### Table of density and mean nearest-neighbour distance for crystals that contain iron

The table lists the density and mean nearest-neighbour distance of 14 crystals that contain iron, calculated with SevenNet-0 in SevenNet. The column with the mean atomic mass follows from the formula alone.

```
crystal,structure,density (g/cm³),mean atomic mass (u),mean nearest-neighbour distance (Å)
FeCoNiPt,P2/m,12.41,92,2.553
Fe3NiPdPt,Amm2,11.15,88,2.533
Zr2Fe3Ge,P6_3/mmc,7.81,70,2.615
FeNi2Mo,P4/mmm,9.37,67,2.494
La2TiFeS6,Fm-3m,4.96,57,2.444
TaFeSn2O6,P4/mmm,7.31,57,2.120
Ti4CrFe2Co,R3m,6.50,52,2.541
FeCu2GeS4,I-42m,4.25,48,2.298
BeFeNi2,P4/mmm,7.40,46,2.344
Fe3B,Pnma,7.54,45,2.076
ScFeSb2O6,R3m,5.03,44,2.007
Fe2Sb2O7,C2/m,4.83,42,1.953
FeF2,P4_2/mnm,4.06,31,2.058
MgZnFe2F10,C2,3.58,28,1.943
```

In general, the mean nearest-neighbour distance is larger where the mean atomic mass is higher. The tendency fails for FeNi2Mo and Ti4CrFe2Co. Although FeNi2Mo has the higher mean atomic mass, 67 u against 52 u, its mean nearest-neighbour distance of 2.494 Å is smaller than the 2.541 Å of Ti4CrFe2Co. Zr2Fe3Ge shows the largest mean nearest-neighbour distance in the table, 2.615 Å, while MgZnFe2F10 shows the smallest, 1.943 Å.